**Mean nearest-neighbour distance and energy above the bulk of sheets that contain antimony**

The table below lists the mean nearest-neighbour distance and energy above the bulk of 8 sheets that contain antimony, calculated with SevenNet-l3i5+D3(BJ) in SevenNet.

```
crystal            form  mean nearest-neighbour distance (Å)  energy above the bulk (J/m²)
BiSb3Te6   single layer                                 3.01                         0.449
Sb4Te4SeS  single layer                                 2.82                         0.392
SbAsP2         3 layers                                 2.43                         0.779
Sb4Se3S3   single layer                                 2.58                         0.586
ScSbTeSe2      3 layers                                 2.79                         0.409
BiSbSe3    single layer                                 2.86                         0.407
Bi5SbTe9   single layer                                 3.07                         0.454
Sb4Te3Se3  single layer                                 2.91                         0.428
```

Start with the extremes: the mean nearest-neighbour distance is largest for Bi5SbTe9, at 3.07 Å, and smallest for SbAsP2, at 2.43 Å. Knowing the energy above the bulk of a crystal here tells you little about its mean nearest-neighbour distance.